Calculated formation energy, mean nearest-neighbour distance and density of crystals that contain titanium

We calculated the formation energy, mean nearest-neighbour distance and density of 9 crystals that contain titanium with vdW-DF-cx, using SIESTA, and collected the results in the table below. The mean atomic mass column is derived from the formula alone and is not part of the computed results.

| crystal | structure | mean atomic mass (u) | formation energy (eV/atom) | mean nearest-neighbour distance (Å) | density (g/cm³) |
|---|---|---|---|---|---|
| TiPt4Te6Se4 | P3m1 | 127.31 | −0.36 | 2.6535 | 8.942 |
| HfTiSi2 | Cmmm | 70.63 | −0.53 | 2.6385 | 7.349 |
| TiTa2Sn2Se10 | P3m1 | 95.79 | −0.67 | 2.6538 | 6.743 |
| Ti3NbSi4 | Pm | 43.61 | −0.77 | 2.4867 | 4.861 |
| ZrTiSi2 | Pmn2_1 | 48.82 | −0.89 | 2.5400 | 5.007 |
| ZrHfTi2N2 | Pm | 65.58 | −1.55 | 2.1340 | 7.840 |
| Ti2I3Cl3 | Pm | 72.85 | −1.62 | 2.5408 | 4.029 |
| TiO2 | P2_1/c | 26.62 | −3.32 | 1.9218 | 4.599 |
| CaTiF6 | Fm-3m | 25.24 | −3.77 | 1.9272 | 2.360 |

There is a tendency for a larger mean nearest-neighbour distance to come with a higher mean atomic mass, with some exceptions. For HfTiSi2 against Ti2I3Cl3 it works the other way: the larger mean nearest-neighbour distance belongs to HfTiSi2 (2.6385 Å against 2.5408 Å), but the mean atomic mass of HfTiSi2 is lower (70.63 u against 72.85 u). For the mean nearest-neighbour distance, the range runs from 1.9218 Å for TiO2 up to 2.6538 Å for TiTa2Sn2Se10. Keep in mind that these calculations say nothing about whether each crystal can actually be made. Some are known only on paper.